## Computed Debye temperature, longitudinal speed of sound and mean nearest-neighbour distance for crystals that contain aluminium

Each row is one of 16 crystals that contain aluminium, and the columns give its Debye temperature, longitudinal speed of sound and mean nearest-neighbour distance as calculated with GFN1-xTB using tblite.

```
crystal        structure  elastic Debye temperature (K)  longitudinal speed of sound (km/s)  mean nearest-neighbour distance (Å)
AlB4AsN4              Cm                            471                                5.54                                1.529
ScAlGa6In4N12         Cm                            362                                5.02                                2.010
Al4GaInB2P8           Pm                            447                                6.72                                2.247
Al3As2P             Imm2                            368                                5.73                                2.384
Al5As2P3            Imm2                            409                                6.26                                2.387
Al5GaAs4P2            Cm                            353                                5.51                                2.388
Al4GaInAs4P2        Pmm2                            309                                5.01                                2.392
Al8As7P             P3m1                            335                                5.35                                2.397
Al6SbAsP4           C222                            373                                5.98                                2.398
Al4Ga4As3P5           Cm                            367                                5.56                                2.402
Al4GaInAs2P4          C2                            342                                5.55                                2.411
Al2Ga2SbAsP2          Pm                            321                                5.14                                2.414
Al2GaIn2P5            Cm                            352                                5.64                                2.424
AlGa3In2AsP5          P1                            328                                5.25                                2.426
Al2In3AsP4            Cm                            298                                4.98                                2.440
Al2In3As3P2          R3m                            234                                4.35                                2.476
```

As a rule, the higher the longitudinal speed of sound, the higher the Debye temperature, though not without exceptions. Not every pair follows this. For Al3As2P and AlB4AsN4 the longitudinal speed of sound is 5.73 km/s and 5.54 km/s, and the Debye temperature is 368 K and 471 K, so Al3As2P has the higher longitudinal speed of sound but the lower Debye temperature.